Calculations with MACE-MPA-0, run in MACE 0.3.16, provide the Poisson's ratio, density, Debye temperature and Young's modulus of the 9 crystals that contain sulfur below.

| crystal | structure | Poisson's ratio | density (g/cm³) | elastic Debye temperature (K) | Young's modulus (GPa) |
|---|---|---|---|---|---|
| ScBS2O | Cc | 0.30 | 3.00 | 510.61 | 112.02 |
| Mg4ZnS5 | I4/m | 0.24 | 3.06 | 494.07 | 114.58 |
| ScInFeS4 | Imma | 0.35 | 3.83 | 310.49 | 68.45 |
| ZnAg2SnS4 | Ama2 | 0.37 | 4.64 | 206.31 | 39.55 |
| Zn3Be3Te2Se3S | P31m | 0.29 | 4.74 | 301.12 | 78.35 |
| MnCdS2 | R-3m | 0.34 | 4.95 | 286.30 | 70.26 |
| Sn8Pb2Te8SeS | Cmmm | 0.28 | 6.49 | 181.33 | 50.00 |
| VTl3Se3S | R3m | 0.33 | 6.67 | 127.80 | 24.53 |
| PdPt3S4 | Fmmm | 0.39 | 8.88 | 218.34 | 74.40 |

A higher Young's modulus generally goes along with a higher Debye temperature in this table, although the trend is not strict. One exception involves PdPt3S4 and ScInFeS4. The Young's modulus of PdPt3S4 (74.40 GPa) exceeds that of ScInFeS4 (68.45 GPa), while its Debye temperature (218.34 K) is lower than that of ScInFeS4 (310.49 K).

No crystal here exceeds ScBS2O in Debye temperature (510.61 K), and none falls below VTl3Se3S (127.80 K). The mean Debye temperature is 203.42 K for the 3 crystals that contain selenium and 337.69 K for all other entries.

The calculations leave open whether all of these crystals can be made, and some of them exist only on paper.